### Table of band gaps for crystals of space group Pnma

Here we give the band gaps of 11 crystals of space group Pnma. The values come from r2SCAN calculations in GPAW. The mean atomic mass is not a calculated result. It follows from the formula.

```
crystal   mean atomic mass (u)  band gap (eV)
Cs2ZnBr4                    93           4.54
KPbBr3                      97           3.69
CaCo2O4                     32           1.19
TlAgTe                     147           0.87
FeB2                        26           0.53
AlSiP3                      30           0.52
CoB                         35           0.00
Cu2Ge                       67           0.00
MoGe2                       80           0.00
VCoSi                       46           0.00
HfPdSi                     104           0.00
```

Knowing the mean atomic mass of a crystal here does not tell us much about its band gap.